This table lists the density of states near the Fermi level and work function of 8 films with (001) faces that contain nickel, which I calculated with r2SCAN in the unnamed plane-wave code. The geometries were relaxed with PBEsol in a separate step before I ran these calculations.

```
crystal          crystal structure                     film  DOS within 0.2 eV of the Fermi level (states/eV per atom)  work function (eV)
Ni2RuSi6(001)                 Immm                   11.6 Å                                                      0.346               5.108
Ni4Pd2Pt3(001)                   –  12 Å, Pd at the surface                                                      1.089               4.825
Al4Ni3(001)                   C2/m                   18.6 Å                                                      0.376               4.766
NiPd2RuGe2(001)              P-4m2                    6.4 Å                                                      1.035               4.710
NiPd(001)                     C2/m                   17.3 Å                                                      0.969               4.679
Ni3Sn4(001)                   C2/m                   15.0 Å                                                      0.518               4.384
Ni2Pt(001)                    Immm                    3.9 Å                                                      1.028               4.222
YNi(001)                      Pnma                    5.4 Å                                                      0.516               2.966
```

- Across this table, the work function shows no clear dependence on the density of states near the Fermi level.
- The density of states near the Fermi level hardly differs between Ni3Sn4(001) and YNi(001), at 0.518 states/eV per atom and 0.516 states/eV per atom, yet the work function is 4.384 eV for Ni3Sn4(001) and 2.966 eV for YNi(001).
- In this table Ni2RuSi6(001) reaches the largest work function, 5.108 eV, while YNi(001) has the smallest work function, 2.966 eV.